# Elemental crystals: volume per atom and density

The following table contains calculated values of volume per atom and density for 14 elemental crystals. The calculations were carried out in VASP with r2SCAN+D3(BJ).

```
crystal,structure,volume per atom (Å³),density (g/cm³)
Re,fcc,14.6,21.1
Pb,fcc,30.4,11.3
Bi,C2/m,33.0,10.5
Lu,bcc,29.0,10.0
Sb,hcp,26.2,7.7
Sn,bcc,26.1,7.5
Sb,R-3m,30.5,6.6
Zr,hcp,23.1,6.6
V,hcp,13.4,6.3
Te,P3_121,34.3,6.2
Ti,hcp,17.3,4.6
Ba,fcc,66.1,3.4
P,R-3m,15.6,3.3
H,Cmcm,14.2,0.1
```

The volume per atom does not follow the density in any clear way for the crystals listed here. The relation used here is simple: density is the mean atomic mass divided by the volume per atom. For a mass in u and a volume in Å³, the value in g/cm³ is found by multiplying by 1.6605.